**Table of mean nearest-neighbour distance, minimum direct gap and density for crystals of three elements**

The mean nearest-neighbour distance, minimum direct gap and density shown here for 8 crystals of three elements come from PBEsol calculations run in Quantum ESPRESSO. The mean atomic mass isn't a calculated result. It follows directly from the formula.

| crystal | mean nearest-neighbour distance (Å) | mean atomic mass (u) | minimum direct gap (eV) | density (g/cm³) |
|---|---|---|---|---|
| CaAl2O4 (P2_1/m) | 1.9500 | 22.58 | 5.1 | 3.6 |
| ScGaN2 (I4_1/amd) | 2.0667 | 35.67 | 1.5 | 5.7 |
| ScInN2 (P-6m2) | 2.1447 | 46.95 | 0.7 | 5.6 |
| LiInS2 (P3m1) | 2.4013 | 46.47 | 0.6 | 3.4 |
| Mg4CdS5 (R3m) | 2.4531 | 36.99 | 2.2 | 2.7 |
| Na3AgO (Pm-3m) | 2.4916 | 38.57 | 0.6 | 3.3 |
| Sr5As3H (P6_3/mcm) | 2.9897 | 73.76 | 0.6 | 4.6 |
| BaMg2Sb2 (I4/mmm) | 3.0395 | 85.89 | 0.5 | 4.8 |

The minimum direct gap and the mean nearest-neighbour distance mostly move in opposite directions, so a larger minimum direct gap usually means a smaller mean nearest-neighbour distance. Compare Mg4CdS5 with ScInN2. Although the minimum direct gap of Mg4CdS5 is larger (2.2 eV against 0.7 eV), its mean nearest-neighbour distance is larger, at 2.4531 Å against 2.1447 Å. At 3.0395 Å, the mean nearest-neighbour distance of BaMg2Sb2 is the largest mean nearest-neighbour distance here. The smallest mean nearest-neighbour distance is that of CaAl2O4, at 1.9500 Å.